For this screening we calculated the formation energy, minimum direct gap, density and volume per atom of 19 crystals that contain strontium using PBEsol as implemented in VASP, and the results are collected in the table. Calculations like these don't tell us whether all of these crystals can actually be made, and some of them exist only on paper.

| crystal | structure | formation energy (eV/atom) | minimum direct gap (eV) | density (g/cm³) | volume per atom (Å³) |
|---|---|---|---|---|---|
| SrBrF | P6_3/mmc | -3.1162 | 4.8 | 4.629 | 22.30 |
| SrZnF4 | P4/mmm | -2.9775 | 4.1 | 4.853 | 13.06 |
| SrHfAl2O6 | R32 | -3.1354 | 3.7 | 6.818 | 10.13 |
| SrZrO3 | cubic perovskite | -3.3617 | 3.6 | 5.333 | 14.13 |
| SrHf2PbO6 | I-42m | -3.0823 | 3.4 | 9.168 | 13.54 |
| BaSrZr2O6 | Cmmm | -3.3831 | 3.3 | 5.837 | 14.32 |
| Ba3SrTaNbO9 | P3m1 | -3.0363 | 3.2 | 6.560 | 15.48 |
| Sr2OF2 | Cmmm | -3.2405 | 3.1 | 4.545 | 16.75 |
| Sr2MgWO6 | I4/m | -2.8693 | 3.0 | 6.472 | 12.30 |
| SrPbI2F2 | R-3m | -2.2293 | 3.0 | 5.616 | 28.91 |
| Sr2TeO5 | C2/c | -2.2335 | 2.6 | 5.606 | 14.18 |
| Cs2SrV4O12 | P4/mmm | -2.5600 | 2.6 | 3.571 | 18.34 |
| SrGe2O5 | P-1 | -2.1785 | 2.5 | 5.414 | 11.99 |
| K2SrTa2O7 | I4/mmm | -2.8374 | 2.4 | 6.188 | 14.31 |
| SrCa2Te3 | P-3m1 | -1.6752 | 2.4 | 4.639 | 32.84 |
| Sr2HfPbO6 | C2/m | -2.6592 | 2.3 | 7.767 | 14.04 |
| SrAlInO4 | R3m | -2.3452 | 2.1 | 5.220 | 13.34 |
| Sr2HfPbO6 | Amm2 | -2.5870 | 1.4 | 7.535 | 14.48 |
| SrCaPI | Pmm2 | -1.1445 | 1.1 | 2.865 | 41.38 |

The minimum direct gap spans from 1.1 eV for SrCaPI up to 4.8 eV for SrBrF. As a rule, though not without exceptions, a crystal with a larger minimum direct gap in this table has a lower formation energy. Not every crystal fits, though. SrZnF4 has a minimum direct gap of 4.1 eV against 3.1 eV for Sr2OF2, but its formation energy, at -2.9775 eV/atom, is higher than the -3.2405 eV/atom of Sr2OF2. Averaged over the 4 crystals that contain fluorine, the minimum direct gap is 3.8 eV. For the others it is 2.6 eV.